Films that contain gallium: band gap and surface energy

For 11 films that contain gallium I calculated the band gap and surface energy with PBEsol, using VASP. The results are in the table below.

| crystal | crystal structure | film | band gap (eV) | surface energy (J/m²) |
|---|---|---|---|---|
| ScAlGaN3(11-20) | P3m1 | 6.4 Å | 1.95 | 1.664 |
| Al3GaInAs5(100) | Imm2 | 6.1 Å | 0.00 | 0.771 |
| LiGaS2(100) | Pmn2_1 | 9.5 Å | 2.40 | 0.393 |
| GaP(110) | zinc blende | 13.5 Å | 0.84 | 0.884 |
| GaIn2As3(11-20) | P3m1 | 8.4 Å | 0.95 | 0.529 |
| Al3GaSb3P(010) | Cm | 4.2 Å | 1.45 | 0.531 |
| GaIn2(001) | I4/mmm | 6.3 Å | 0.00 | 0.486 |
| GaFe3(111) | Cu3Au type | 6.2 Å | 0.00 | 2.201 |
| GaInN2(11-20) | P3m1 | 6.7 Å | 0.90 | 1.381 |
| Ga2InAs3(110) | Cmc2_1 | 4.0 Å | 1.88 | 0.477 |
| Ga2AsN(11-20) | R3m | 7.1 Å | 0.51 | 0.277 |

The highest surface energy in the table belongs to GaFe3(111) (2.201 J/m²), the lowest to Ga2AsN(11-20) (0.277 J/m²). I see no clear relation between surface energy and band gap in this table. GaIn2(001) and Ga2InAs3(110) are close in surface energy, at 0.486 J/m² and 0.477 J/m², yet their band gaps are 0.00 eV and 1.88 eV. The 4 crystals that contain arsenic have a mean surface energy of 0.514 J/m². The others average 1.077 J/m².